Listed in the table are the density, volume per atom and formation energy of 12 crystals that contain tungsten, computed with PBEsol using the VASP code. Unlike the other columns, the mean atomic mass needs no calculation of this kind, since it is fixed by the formula.

| crystal | structure | density (g/cm³) | volume per atom (Å³) | formation energy (eV/atom) | mean atomic mass (u) |
|---|---|---|---|---|---|
| NbWMoO9 | P4mm | 5.027 | 14.223 | -2.11 | 43 |
| PdWS4 | Imma | 6.018 | 19.247 | -0.34 | 70 |
| ZrTi2WSi4 | Pmmm | 6.689 | 14.993 | -0.43 | 60 |
| NaW2O6 | Fm-3m | 7.122 | 12.608 | -2.25 | 54 |
| ZrWTe8 | P422 | 7.454 | 28.868 | -0.30 | 130 |
| Ni3WO6 | R3 | 7.652 | 9.893 | -1.28 | 46 |
| WSe3 | C2/m | 7.767 | 22.488 | -0.07 | 105 |
| Ti2TaWSi4 | Pmm2 | 8.016 | 14.835 | -0.40 | 72 |
| WMoSi3Ge | Amm2 | 8.812 | 13.714 | -0.41 | 73 |
| In2WMoAs2 | C2/m | 10.395 | 17.552 | 0.21 | 110 |
| Ti2CuW3 | C2 | 12.874 | 15.280 | 0.22 | 118 |
| TaRu9W2 | P-3m1 | 14.365 | 14.048 | -0.08 | 122 |

Crystals with a higher formation energy tend to have a higher mean atomic mass as well, although the trend is not strict. Look at In2WMoAs2 and ZrWTe8 to see that the rule is not strict: In2WMoAs2 has a higher formation energy (0.21 eV/atom against -0.30 eV/atom), but a lower mean atomic mass (110 u against 130 u). We see a further exception when PdWS4 is compared with WMoSi3Ge. Here PdWS4 has the higher formation energy, -0.34 eV/atom against -0.41 eV/atom for WMoSi3Ge. Its mean atomic mass, however, is lower: 70 u for PdWS4 and 73 u for WMoSi3Ge. Taking the mean formation energy of the 3 crystals that contain oxygen gives -1.88 eV/atom, and the same mean for all the others gives -0.18 eV/atom. Ti2CuW3 stands out with the highest formation energy in the table (0.22 eV/atom), while the lowest formation energy belongs to NaW2O6 (-2.25 eV/atom).